**Calculated volume per atom and density of elemental crystals**

This report covers 18 elemental crystals. Their volume per atom and density were obtained from RPBE calculations carried out in the unnamed code and are given in the following table.

| crystal | structure | volume per atom (Å³) | density (g/cm³) |
|---|---|---|---|
| Y | Pm-3m | 36.74 | 4.02 |
| Te | P6_3/mmc | 33.53 | 6.32 |
| Te | bcc | 29.26 | 7.24 |
| In | hcp | 29.04 | 6.57 |
| Sb | fcc | 28.08 | 7.20 |
| Sc | bcc | 25.93 | 2.88 |
| Hf | Cmcm | 24.51 | 12.09 |
| Ag | bcc | 18.83 | 9.51 |
| W | Pm-3m | 18.61 | 16.40 |
| Ti | fcc | 17.96 | 4.43 |
| Ti | hcp | 17.90 | 4.44 |
| Ti | P6/mmm | 17.64 | 4.51 |
| Pt | Cmcm | 17.02 | 19.03 |
| Al | hcp | 16.93 | 2.65 |
| W | P6/mmm | 16.77 | 18.21 |
| W | hcp | 16.75 | 18.23 |
| Be | hcp | 8.11 | 1.84 |
| Be | P6_3/mmc | 8.11 | 1.85 |

For these crystals, density and volume per atom appear to vary independently of each other. For reference, the density follows from dividing the mean atomic mass by the volume per atom. A factor of 1.6605 converts the quotient from u/Å³ to g/cm³.